## Table of films with (11-20) faces that contain platinum with their maximum atomic spin moment, density of states near the Fermi level and surface energy

The table below lists the maximum atomic spin moment, density of states near the Fermi level and surface energy of 15 films with (11-20) faces that contain platinum, all calculated with PBEsol in VASP.

| crystal | crystal structure | film | max. spin moment of an atom (μB) | DOS within 0.2 eV of the Fermi level (states/eV per atom) | surface energy (J/m²) |
|---|---|---|---|---|---|
| MnFeNiPt(11-20) | R3m | 5.3 Å | 3.9 | 1.2 | 2.3 |
| MnAlPt(11-20) | P6_3/mmc | 4.3 Å | 3.6 | 0.9 | 1.9 |
| CrPtTe2(11-20) | P-3m1 | 6.2 Å | 3.2 | 0.7 | 0.6 |
| FePt(11-20) | R-3m | 8.1 Å | 3.1 | 0.9 | 2.3 |
| FeNiPt(11-20) | P3m1 | 6.6 Å | 3.0 | 1.0 | 2.3 |
| FeCoPt(11-20) | P3m1 | 4.0 Å | 2.9 | 1.4 | 2.4 |
| CoPt(11-20) | R-3m | 9.3 Å | 2.0 | 1.2 | 2.4 |
| CoNiPt(11-20) | P3m1 | 6.6 Å | 2.0 | 1.2 | 2.4 |
| CoCuPt(11-20) | P3m1 | 4.0 Å | 2.0 | 1.3 | 2.2 |
| Co2Ni2Pt(11-20) | R3m | 7.7 Å | 1.9 | 1.4 | 2.4 |
| CoNiPt2Si2(11-20) | R3m | 7.7 Å | 0.9 | 0.6 | 2.2 |
| Ni4PdPt2(11-20) | R3m | 6.6 Å | 0.9 | 1.7 | 2.2 |
| NiPt(11-20) | WC type | 5.4 Å | 0.9 | 1.8 | 2.3 |
| Ni6Pt(11-20) | R-3m | 5.1 Å | 0.8 | 2.0 | 2.5 |
| NiPtRu2(11-20) | P3m1 | 4.0 Å | 0.5 | 1.8 | 3.0 |

The largest maximum atomic spin moment here belongs to MnFeNiPt(11-20), at 3.9 μB. The smallest maximum atomic spin moment belongs to NiPtRu2(11-20), at 0.5 μB. There is a general tendency for the maximum atomic spin moment to be smaller where the density of states near the Fermi level is higher, with some exceptions.

MnFeNiPt(11-20) and CoNiPt2Si2(11-20) go against it. The density of states near the Fermi level of MnFeNiPt(11-20) is higher than that of CoNiPt2Si2(11-20) (1.2 states/eV per atom and 0.6 states/eV per atom), but the maximum atomic spin moment of MnFeNiPt(11-20) is larger: 3.9 μB compared with 0.9 μB. Taking the 4 crystals that contain iron as one group, their mean maximum atomic spin moment is 3.2 μB, while the other crystals average 1.7 μB.